### Crystals that contain tellurium: mean nearest-neighbour distance and effective hole mass

Below are mean nearest-neighbour distance and effective hole mass of 13 crystals that contain tellurium. All values were calculated with PBEsol using VASP.

| crystal | structure | mean nearest-neighbour distance (Å) | hole mass (mₑ) |
|---|---|---|---|
| TiTe2O6 | P2_1/c | 1.902 | 1.580 |
| Ga4Te3Se3 | C2 | 2.489 | 0.280 |
| Mg2Zn2TeSe3 | R3m | 2.519 | 0.379 |
| TiRuTe | half-Heusler | 2.625 | 0.606 |
| MgCdTeSe | I2_12_12_1 | 2.654 | 0.300 |
| MgBeCd2Te4 | P3m1 | 2.664 | 0.297 |
| ZnCdTe2 | Cm | 2.678 | 0.188 |
| Mg6Zn2Te7Se | Imm2 | 2.679 | 0.471 |
| ZnCd6Te6S | Cm | 2.679 | 0.145 |
| Mg4TeS3 | Pm-3m | 2.700 | 0.404 |
| LiInTe2 | I-42d | 2.746 | 0.336 |
| Mg2Hg3Te5 | Imm2 | 2.798 | 0.096 |
| Cd2PbTe3 | P3m1 | 2.859 | 0.507 |

Cd2PbTe3 has the largest mean nearest-neighbour distance in the table, 2.859 Å, and TiTe2O6 the smallest, 1.902 Å. In this set, effective hole mass shows no clear dependence on mean nearest-neighbour distance.